The following table gathers 18 crystals that contain tungsten, together with their density and mean nearest-neighbour distance as calculated at the r2SCAN level in the unnamed code.

| crystal | structure | density (g/cm³) | mean nearest-neighbour distance (Å) |
|---|---|---|---|
| TaWC2 | P3m1 | 12.11 | 2.031 |
| LiWBiO6 | Imma | 5.77 | 2.004 |
| RuW | WC type | 16.07 | 2.736 |
| CoWMo2Si8 | Immm | 7.01 | 2.535 |
| TiWO4 | Cmmm | 7.58 | 1.970 |
| MgWSe4 | P2/c | 6.11 | 2.459 |
| NiPt3W | Cm | 19.14 | 2.660 |
| WMo2O9 | Cmmm | 4.83 | 1.897 |
| Cu2W | P6/mmm | 13.39 | 2.459 |
| Pt2WMo5 | P-4m2 | 14.11 | 2.564 |
| TaNbVWO8 | Imm2 | 7.98 | 1.954 |
| TaWN2 | Imm2 | 15.59 | 2.203 |
| Li2WSiO6 | P4/m | 5.66 | 1.907 |
| WSiC2 | Cm | 8.44 | 1.919 |
| ZrWN2 | P3m1 | 11.36 | 2.217 |
| HfAlW | P-6m2 | 12.27 | 2.727 |
| AlRu8W3 | R3m | 12.97 | 2.613 |
| TiWS4 | Imma | 5.33 | 2.415 |

Of all the crystals here, RuW has the largest mean nearest-neighbour distance (2.736 Å), while WMo2O9 has the smallest (1.897 Å). On the whole, the mean nearest-neighbour distance rises along with the density: where the density is higher, the mean nearest-neighbour distance is usually larger too. Not every pair follows the trend. Compare WSiC2 and TiWS4: the density is 8.44 g/cm³ for WSiC2 and 5.33 g/cm³ for TiWS4, while the mean nearest-neighbour distance is 1.919 Å and 2.415 Å, so here the mean nearest-neighbour distance is smaller for the crystal whose density is higher. Compare TaWC2 and HfAlW: their density is almost the same (12.11 g/cm³ and 12.27 g/cm³), but their mean nearest-neighbour distance clearly differs, 2.031 Å against 2.727 Å.